Calculated band gaps for crystals of four elements

Calculated values of band gaps follow for 11 crystals of four elements. Method: r2SCAN. Program: VASP 6.6.1. Before these calculations, the structures were relaxed with PBEsol. The calculations do not give the mean atomic mass. The formula fixes it.

| crystal | structure | band gap (eV) | mean atomic mass (u) |
|---|---|---|---|
| Pt3Te3SeS2 | R3 | 0.0 | 123.5 |
| ZrTiW3C5 | R3m | 0.0 | 75.1 |
| TiNb4VN6 | P3m1 | 0.0 | 46.2 |
| MnCrB7C | Pm | 0.0 | 19.5 |
| Al2B2SbN3 | Amm2 | 0.0 | 29.9 |
| SrAlSiH | P3m1 | 0.8 | 35.9 |
| MgCdTeS | P3m1 | 1.1 | 74.1 |
| ZrHfPb2O6 | Pmm2 | 2.6 | 78.0 |
| La4CrWO12 | Amm2 | 2.7 | 54.6 |
| La4ZrHf2O12 | R-3 | 4.6 | 62.9 |
| Mg4SiGeO8 | P3m1 | 4.7 | 23.3 |

The 4 crystals that contain oxygen have a mean band gap of 3.6 eV. The others average 0.3 eV. Knowing the mean atomic mass of a crystal in this table does not help predict its band gap.